Calculation setup: LAK, code VASP 6.6.1. The table gives ionisation energy, electron affinity and minimum direct gap for 6 films that contain selenium. Before these calculations, all crystal structures were relaxed with HSE06.

| crystal | crystal structure | film | ionisation energy (eV) | electron affinity (eV) | minimum direct gap (eV) |
|---|---|---|---|---|---|
| ZnAlAsSe(11-20) | R3m | 8.0 Å | 5.92 | 3.5 | 2.7 |
| AlCdAsSe(11-20) | R3m | 8.2 Å | 5.85 | 3.6 | 2.3 |
| Ag2SiSe3(100) | Cmc2_1 | 12.0 Å | 5.63 | 3.8 | 1.9 |
| Pb7Se2S5(110) | C2/m | 8.2 Å | 4.93 | 3.4 | 1.6 |
| MgSn2Pb2Se5(100) | Imm2 | 8.3 Å | 4.51 | 3.2 | 1.4 |
| SnPb4TeSe4(010) | R3m | 8.7 Å | 4.56 | 3.4 | 1.2 |

Ionisation energy tends to follow minimum direct gap: the entries with a larger minimum direct gap mostly show a higher ionisation energy. MgSn2Pb2Se5(100) goes against this: its minimum direct gap is larger than that of SnPb4TeSe4(010) (1.4 eV against 1.2 eV), yet its ionisation energy is lower (4.51 eV against 4.56 eV).